Each row holds one of 10 crystals that contain iridium. The columns give mean nearest-neighbour distance and density of states near the Fermi level. The values come from calculations with revTPSS in VASP.

```json
[
  {"crystal": "IrRu4W", "structure": "Amm2", "mean nearest-neighbour distance (Å)": 2.655, "DOS within 0.2 eV of the Fermi level (states/eV per atom)": 0.8},
  {"crystal": "Pt2Ir2SiGe3", "structure": "Pm", "mean nearest-neighbour distance (Å)": 2.451, "DOS within 0.2 eV of the Fermi level (states/eV per atom)": 0.1},
  {"crystal": "IrO2", "structure": "rutile", "mean nearest-neighbour distance (Å)": 1.972, "DOS within 0.2 eV of the Fermi level (states/eV per atom)": 0.5},
  {"crystal": "LaIrGe", "structure": "I4_1md", "mean nearest-neighbour distance (Å)": 2.671, "DOS within 0.2 eV of the Fermi level (states/eV per atom)": 0.5},
  {"crystal": "LaIr5", "structure": "P6/mmm", "mean nearest-neighbour distance (Å)": 2.711, "DOS within 0.2 eV of the Fermi level (states/eV per atom)": 1.3},
  {"crystal": "IrRu", "structure": "P4/nmm", "mean nearest-neighbour distance (Å)": 2.680, "DOS within 0.2 eV of the Fermi level (states/eV per atom)": 0.9},
  {"crystal": "LaIr3Si2", "structure": "P6/mmm", "mean nearest-neighbour distance (Å)": 2.575, "DOS within 0.2 eV of the Fermi level (states/eV per atom)": 0.3},
  {"crystal": "PtIr", "structure": "R-3m", "mean nearest-neighbour distance (Å)": 2.728, "DOS within 0.2 eV of the Fermi level (states/eV per atom)": 1.3},
  {"crystal": "Al6CuIr", "structure": "P-6m2", "mean nearest-neighbour distance (Å)": 2.484, "DOS within 0.2 eV of the Fermi level (states/eV per atom)": 0.3},
  {"crystal": "Al2RhIr", "structure": "P4/mmm", "mean nearest-neighbour distance (Å)": 2.579, "DOS within 0.2 eV of the Fermi level (states/eV per atom)": 0.3}
]
```

A larger mean nearest-neighbour distance mostly goes with a higher density of states near the Fermi level. This is a tendency, not a strict rule. The tendency fails for LaIr3Si2 and IrO2. The mean nearest-neighbour distance is 2.575 Å for LaIr3Si2 and 1.972 Å for IrO2. The density of states near the Fermi level is 0.3 states/eV per atom for LaIr3Si2 and 0.5 states/eV per atom for IrO2, so that of LaIr3Si2 is lower.